# Calculated band gaps of crystals that contain oxygen

Using VASP at the TPSS level, we calculated the band gaps of 10 crystals that contain oxygen. The results are tabulated below. The crystal structures were relaxed beforehand with LDA. The mean atomic mass is derived from the formula alone and is included for reference. Calculations of this kind do not show whether all of these crystals can be made, and some of them exist only on paper.

```
crystal             mean atomic mass (u)  band gap (eV)
HfO2 (fluorite)                    70.16            4.0
Gd2MnRuO6 (Fm-3m)                  56.65            0.0
Sr2LaNbO6 (Amm2)                   50.30            2.2
SrHfFe2O6 (P4/mmm)                 47.38            0.0
HfSiO4 (I4_1md)                    45.10            3.5
WSeO6 (P6/mmm)                     44.85            0.0
BaSrTi2O6 (Fm-3m)                  41.67            2.0
Li2HfMoO6 (R-3)                    38.43            2.3
Sr2TiMnO6 (Fm-3m)                  37.40            1.1
Li2TiMoO6 (R-3)                    25.37            1.8
```

HfSiO4 and WSeO6 have almost the same mean atomic mass (45.10 u and 44.85 u) but clearly different values of band gap (3.5 eV and 0.0 eV). Within this set, knowing the mean atomic mass of a crystal says little about its band gap. Averaged over the 4 crystals that contain hafnium, the band gap is 2.5 eV. The remaining crystals average 1.2 eV.